Each row is one of 8 germanium-doped crystals that contain silicon, with its distance to the site's neighbours, substitution energy and maximum atomic spin moment as calculated with PBEsol in the unnamed plane-wave code.

| crystal | crystal structure | defect | mean distance to neighbours (Å) | substitution energy (eV) | max. spin moment of an atom (μB) |
|---|---|---|---|---|---|
| Fe5SiB2 | I4/mcm | Ge-doped, cell of 32 atoms | 2.4075 | 1.0 | 1.90 |
| MgSiP2 | I-42d | Ge-doped, cell of 40 atoms | 2.3599 | 1.9 | 0.22 |
| MgSiN2 | Pna2_1 | Ge-doped, cell of 32 atoms | 2.2255 | 6.7 | 0.22 |
| Fe2Si | I4/mmm | Ge-doped, cell of 27 atoms | 2.3862 | 1.2 | 1.23 |
| CoPdSi | P-62m | Ge-doped, cell of 27 atoms | 2.4025 | 0.9 | 0.49 |
| Co3RuSi4 | R3 | Ge-doped, cell of 32 atoms | 2.6141 | 0.9 | 0.28 |
| SmMn2Si2 | I4/mmm | Ge-doped, cell of 25 atoms | 2.4391 | 0.3 | 5.37 |
| CdSiAs2 | I-42d | Ge-doped, cell of 32 atoms | 2.4946 | 1.1 | 0.15 |

On the whole, substitution energy and distance to the site's neighbours pull in opposite directions, in the sense that crystals whose substitution energy is higher mostly have a smaller distance to the site's neighbours. Take Ge-doped CdSiAs2 and Ge-doped CoPdSi, though. The substitution energy of Ge-doped CdSiAs2 is higher, 1.1 eV to 0.9 eV, but its distance to the site's neighbours, at 2.4946 Å, is larger than the 2.4025 Å of Ge-doped CoPdSi. If we look down the distance to the site's neighbours column, Ge-doped Co3RuSi4 has the largest distance to the site's neighbours, 2.6141 Å, while Ge-doped MgSiN2 has the smallest distance to the site's neighbours, 2.2255 Å. We take neutral defects, and the energies refer to atoms exchanged with the pure elements.